### Crystals that contain yttrium: band gap and effective hole mass

For 8 crystals that contain yttrium, the band gap and effective hole mass were calculated with PBEsol using SIESTA 5.4.2, and the results are collected in the table below. The crystal structures were relaxed beforehand with PBE, a different method from the one used for the values here.

| crystal | structure | band gap (eV) | hole mass (mₑ) |
|---|---|---|---|
| YScAlN3 | Imm2 | 0.47 | 0.376 |
| YScAl2N4 | Pmm2 | 0.71 | 0.407 |
| Y3Al3In2N8 | Pm | 0.92 | 1.370 |
| LuY2ClO4 | P4/mmm | 1.22 | 1.145 |
| YAlGa2N4 | Pm | 1.56 | 2.829 |
| YAl2BiO6 | R32 | 2.48 | 1.260 |
| YNbO4 | P2_1 | 2.78 | 1.944 |
| La2YNbO7 | Ama2 | 2.91 | 1.706 |

Crystals with a larger band gap tend, on the whole, to have a larger effective hole mass as well. La2YNbO7 and YAlGa2N4 illustrate an exception: the band gap of La2YNbO7 (2.91 eV) is larger than that of YAlGa2N4 (1.56 eV), but the effective hole mass of La2YNbO7 (1.706 mₑ) is smaller than that of YAlGa2N4 (2.829 mₑ). The effective hole mass ranges from 0.376 mₑ for YScAlN3 up to 2.829 mₑ for YAlGa2N4.